Calculated values of the substitution energy, distance to the site's neighbours and change in volume per atom follow for 7 aluminium-doped crystals. The method is rev-vdW-DF2, and the program is VASP.

\begin{tabular}{lrrrrr}
\hline
crystal & crystal structure & defect & substitution energy (eV) & mean distance to neighbours (Å) & change in volume (\%) \\
\hline
PtSe2 & CdI2 type & Al-doped, cell of 27 atoms & -1.1 & 2.5369 & 1.206 \\
SnCl2 & Pnma & Al-doped, cell of 24 atoms & 0.1 & 2.8005 & 0.736 \\
MoTeSe & P-6m2 & Al-doped, cell of 24 atoms & 2.2 & 2.5855 & 0.233 \\
GeSe2 & CdI2 type & Al-doped, cell of 27 atoms & -1.3 & 2.5682 & -0.640 \\
GeSiC2 & P-6m2 & Al-doped, cell of 36 atoms & 0.2 & 1.9046 & -0.686 \\
ZnPb2O3 & P4mm & Al-doped, cell of 24 atoms & -1.7 & 1.8683 & -0.965 \\
PbO & P4/nmm & Al-doped, cell of 32 atoms & -1.9 & 1.8426 & -2.427 \\
\hline
\end{tabular}

The change in volume per atom ranges from -2.427 % for Al-doped PbO to 1.206 % for Al-doped PtSe2. In most cases, a crystal whose distance to the site's neighbours is larger also has a larger change in volume per atom.

Compare Al-doped MoTeSe with Al-doped PtSe2: the distance to the site's neighbours is 2.5855 Å and 2.5369 Å, so Al-doped MoTeSe has the larger distance to the site's neighbours. The change in volume per atom of Al-doped MoTeSe (0.233 %) is nevertheless smaller than that of Al-doped PtSe2 (1.206 %). Mean change in volume per atom: 0.266 % for the 3 crystals that contain selenium, -0.836 % for the rest.